**Crystals of four elements compared by net spin moments per atom**

For 8 crystals of four elements, the net spin moments per atom listed here come from calculations with r2SCAN, carried out in the unnamed code. The geometry of each crystal came from an earlier relaxation with PBEsol, a method other than the one used for the values here. One column stands apart: the mean atomic mass is read off the formula, not obtained from the calculations.

| crystal | mean atomic mass (u) | net moment per atom (μB) |
|---|---|---|
| SmCoAsF (P4/nmm) | 75.80 | 1.61 |
| FeCoNiPt (Pmmm) | 92.14 | 1.48 |
| MnFeCo2B2 (Fmm2) | 41.71 | 1.14 |
| Cr4InAuSe8 (F-43m) | 82.25 | 0.86 |
| Ba2VMnO6 (P4/mmm) | 47.65 | 0.40 |
| MnCd2SiO6 (Fm-3m) | 40.38 | 0.30 |
| TiMo3C2N2 (P3m1) | 48.47 | 0.10 |
| TiNbGe2O8 (C222) | 34.50 | 0.08 |

As a rule, crystals with a larger net spin moment per atom here also have a higher mean atomic mass, though the pattern is not without exceptions. The comparison between MnFeCo2B2 and TiMo3C2N2 breaks the pattern. The net spin moment per atom is 1.14 μB for MnFeCo2B2 and 0.10 μB for TiMo3C2N2, but the mean atomic mass of MnFeCo2B2, 41.71 u, is lower than the 48.47 u found for TiMo3C2N2.